This table lists mean nearest-neighbour distance and band gap for 7 films that contain zinc. All values were calculated with optB88-vdW in SIESTA.

| crystal | crystal structure | film | mean nearest-neighbour distance (Å) | band gap (eV) |
|---|---|---|---|---|
| ZnCu(110) | CsCl type | 10.3 Å | 2.5429 | 0.0 |
| Zn3NiO4(10-10) | – | 11 Å, Ni at the surface | 1.9398 | 0.0 |
| Zn3CdO4(10-10) | – | 11 Å, Cd at the surface | 2.0030 | 0.5 |
| MgZn3O4(10-10) | – | 11 Å, Mg at the surface | 1.9543 | 1.4 |
| ZnO(10-10) | wurtzite | 5.7 Å | 1.9020 | 1.6 |
| Mg2Zn2TeSe3(11-20) | – | 8 Å, Te at the surface | 2.5174 | 2.4 |
| MgZnSe2(11-20) | – | 8 Å, Se at the surface | 2.4889 | 2.5 |

The mean nearest-neighbour distance ranges from 1.9020 Å for ZnO(10-10) to 2.5429 Å for ZnCu(110). Knowing the band gap of a crystal here says little about its mean nearest-neighbour distance.